The table lists the net spin moments per atom of 11 crystals of two elements, calculated with WC in FLEUR. Structural relaxation was carried out separately, with LDA, before these values were calculated. The mean atomic mass column is derived from the formula, not from the calculations.

```
crystal              net moment per atom (μB)  mean atomic mass (u)
CoRh (Cmmm)                             1.145                  80.9
MnRh (P4/mmm)                           0.566                  78.9
Ni2Pt (Cmmm)                            0.496                 104.2
Fe7Pd (Im-3m)                           2.111                  62.2
Ni2Pt (I4/mmm)                          0.501                 104.2
TiFe2 (P6_3/mmc)                        0.321                  53.2
Ni2Pt (Cmcm)                            0.532                 104.2
MnFe3 (R-3m)                            1.679                  55.6
CoAg (WC type)                          0.836                  83.4
PtRu7 (P4/mmm)                          0.000                 112.8
GdRu2 (cubic Laves)                     2.241                 119.8
```

The net spin moment per atom shows no obvious dependence on the mean atomic mass across the table.